The distance to the site's neighbours, maximum gap near the Fermi level and change in volume per atom of oxygen-doped crystals that contain nitrogen

Using VASP with PBE, the distance to the site's neighbours, maximum gap near the Fermi level and change in volume per atom were calculated for 15 oxygen-doped crystals that contain nitrogen, and the results are gathered in the table.

```
crystal     crystal structure                     defect  mean distance to neighbours (Å)  max. gap near the Fermi level (eV)  change in volume (%)
YSc2In2N5                  Cm  O-doped, cell of 30 atoms                           2.3833                                1.30                 0.110
YScAlN3                  P3m1  O-doped, cell of 24 atoms                           2.3362                                0.42                -0.686
Y3Sc2Al2N7                R3m  O-doped, cell of 42 atoms                           2.3217                                0.29                -0.030
Sc3AlN4                I4/mmm  O-doped, cell of 32 atoms                           2.2584                                0.49                -0.351
InAlN2                   P3m1  O-doped, cell of 36 atoms                           2.1949                                0.31                 0.450
ScN               zinc blende  O-doped, cell of 32 atoms                           2.1442                                2.27                -0.138
Al2Ga3InN6                 Cm  O-doped, cell of 24 atoms                           2.0860                                1.24                 1.315
Zr3Ge3N8                   R3  O-doped, cell of 28 atoms                           2.0849                                0.64                 2.246
GaN               zinc blende  O-doped, cell of 32 atoms                           2.0583                                1.30                 1.389
AlN                  P6_3/mmc  O-doped, cell of 32 atoms                           2.0492                                3.00                 1.356
AlGa5N6                  P3m1  O-doped, cell of 36 atoms                           2.0489                                1.42                 1.403
GaAl3N4                    Pm  O-doped, cell of 32 atoms                           2.0253                                2.34                 1.054
Si3Ge3N8                 R-3m  O-doped, cell of 28 atoms                           2.0253                                1.60                 1.011
B2PN                       Cm  O-doped, cell of 24 atoms                           1.9875                                0.57                 3.886
Si2GeN4                 I-42d  O-doped, cell of 28 atoms                           1.9222                                1.27                 1.784
```

Among these crystals, O-doped B2PN has the largest change in volume per atom at 3.886 %, while O-doped YScAlN3 has the smallest at -0.686 %. Looking down the table, the crystals with a larger distance to the site's neighbours mostly show a smaller change in volume per atom. Not every crystal follows this pattern. Compare O-doped Zr3Ge3N8 and O-doped GaAl3N4, whose distance to the site's neighbours values are 2.0849 Å and 2.0253 Å, respectively. Although the distance to the site's neighbours of O-doped Zr3Ge3N8 is larger, its change in volume per atom (2.246 %) is larger than that of O-doped GaAl3N4 (1.054 %). Likewise, the distance to the site's neighbours of O-doped GaN (2.0583 Å) is larger than that of O-doped Si3Ge3N8 (2.0253 Å), even though the change in volume per atom of O-doped GaN is larger: 1.389 % against 1.011 %. Splitting the table helps here: the 5 crystals that contain scandium average -0.219 % in change in volume per atom, the remaining ones 1.589 %.